# Crystals of three elements: minimum direct gaps

Calculations with PBE in CP2K supply the minimum direct gaps of 8 crystals of three elements, which the following table sets side by side. A prior relaxation with PBEsol fixes the crystal structures used here. The formula alone fixes the mean atomic mass, so this column is not a computed result.

\begin{tabular}{lrr}
\hline
crystal & minimum direct gap (eV) & mean atomic mass (u) \\
\hline
LuVO4 (I4\_1/amd) & 2.9 & 48.32 \\
MgGeN2 (P3m1) & 0.1 & 31.24 \\
Ga2TeS2 (I4\_1md) & 2.1 & 66.23 \\
Al3Ga2P5 (R3m) & 2.0 & 37.53 \\
Sc4InN5 (R-3m) & 1.4 & 36.47 \\
SrAl4O7 (C2/c) & 3.9 & 25.63 \\
Sc2InN3 (I4/mmm) & 0.5 & 41.13 \\
Zr3HfO8 (P4/mmm) & 3.5 & 48.35 \\
\hline
\end{tabular}

Knowing the minimum direct gap of a crystal here tells us little about its mean atomic mass. The largest minimum direct gap belongs to SrAl4O7 (3.9 eV) and the smallest to MgGeN2 (0.1 eV).